## Results for crystals that contain tungsten: mean nearest-neighbour distance and density of states near the Fermi level

For 12 crystals that contain tungsten, the table lists mean nearest-neighbour distance and density of states near the Fermi level. These are calculated values, obtained with PBE in Quantum ESPRESSO. Just to be clear, the mean atomic masses are not computed results but are simply derived from the formulae.

| crystal | mean nearest-neighbour distance (Å) | DOS within 0.2 eV of the Fermi level (states/eV per atom) | mean atomic mass (u) |
|---|---|---|---|
| CrW2N3 (P-6m2) | 2.1441 | 0.747 | 77 |
| TiW3 (P2/m) | 2.7208 | 0.916 | 150 |
| Al3Co2CuW2 (Pmmm) | 2.5723 | 0.780 | 79 |
| HfWSi (Ima2) | 2.6149 | 0.523 | 130 |
| W3MoC4 (Amm2) | 2.2018 | 0.168 | 87 |
| CoW3 (Cu3Au type) | 2.7574 | 1.142 | 153 |
| TiWPC (P-6m2) | 2.2492 | 0.416 | 69 |
| TaWMo (Fmm2) | 2.7407 | 0.492 | 154 |
| TiAlW (Fmm2) | 2.6983 | 0.836 | 86 |
| WSnO4 (P4/mmm) | 2.1538 | 0.640 | 61 |
| WSnC2 (P3m1) | 2.0623 | 0.256 | 82 |
| NbWCN (Pmm2) | 2.2128 | 0.123 | 76 |

- In most cases a higher mean atomic mass goes with a larger mean nearest-neighbour distance, although there are exceptions.
- Take WSnC2 and TiWPC, which do not fit: the mean atomic mass of WSnC2 is higher (82 u, against 69 u for TiWPC), whilst its mean nearest-neighbour distance is smaller (2.0623 Å, against 2.2492 Å).
- The mean nearest-neighbour distance ranges from 2.0623 Å for WSnC2 up to 2.7574 Å for CoW3.

These results don't show whether each crystal can be made, and a few of them have only ever existed on paper.